Calculated mean nearest-neighbour distance and band gap of sheets that contain bromine

The mean nearest-neighbour distance and band gap given here for 11 sheets that contain bromine are calculated values (r2SCAN, the unnamed code).

```
crystal,mean nearest-neighbour distance (Å),band gap (eV)
TaSbBr,2.7440,0.000
MgHgBr4,2.7221,2.497
MgCdBr4,2.7107,4.102
PdBr2,2.6381,0.000
MgZnBr4,2.6380,4.137
BiBrO,2.6143,2.853
TaAsBr,2.6073,0.000
Bi3SbBr4O4,2.5526,2.114
BiSb3Br4O4,2.5239,2.072
Co2Br3Cl3,2.3074,1.651
VBiBr2N2,2.2018,0.668
```

Sorting the crystals by band gap does not produce any clear ordering in mean nearest-neighbour distance. A mean band gap of 3.579 eV is found for the 3 crystals that contain magnesium, and one of 1.170 eV for the rest.